# Calculated values for crystals that contain calcium, volume per atom, formation energy and band gap on the k-point mesh

Using PBE+U in VASP 6.6.1, we computed the volume per atom, formation energy and band gap on the k-point mesh of 10 crystals that contain calcium. The table summarizes what came out. Gaps under 0.1 eV are given as zero. The mean atomic mass in the table is not a calculated result. It follows directly from the formula.

```
crystal	structure	mean atomic mass (u)	volume per atom (Å³)	formation energy (eV/atom)	gap on the k-point mesh (eV)
CaCrB3O7	Cmme	20	9.05	-2.92	2.89
Ca2NiB6O12	R-3	19	10.45	-2.83	4.68
CaTi4Co3O12	Im-3	30	10.54	-2.83	1.49
CaNiB3O7	Cmme	20	8.88	-2.63	0.00
Cs2CaV4O12	P4/mmm	37	18.55	-2.55	2.65
CaVTlO4	P2_12_12_1	51	16.35	-2.50	2.72
Ca4Fe7Ni2O17	P1	31	11.93	-2.08	0.00
CaCo3O4	P4_2mc	35	11.49	-1.66	0.67
Ca2Li5Eu2As5	Cmcm	57	22.03	-0.85	0.00
CaGdPt2B2	Pmc2_1	102	17.35	-0.59	0.00
```

Sorting by volume per atom and by mean atomic mass gives broadly similar orders, since crystals with a larger volume per atom tend to have a higher mean atomic mass. A counterexample: Ca2NiB6O12 (volume per atom 10.45 Å³, mean atomic mass 19 u) and CaNiB3O7 (volume per atom 8.88 Å³, mean atomic mass 20 u). The volume per atom of Ca2NiB6O12 is larger, yet its mean atomic mass is lower.

Averaged over the 3 crystals that contain nickel, the volume per atom is 10.42 Å³, compared with 15.05 Å³ for the remaining crystals. The volume per atom spans a range from 8.88 Å³ for CaNiB3O7 up to 22.03 Å³ for Ca2Li5Eu2As5. The calculations cover structures regardless of whether they can be made. Some of these crystals exist only on paper.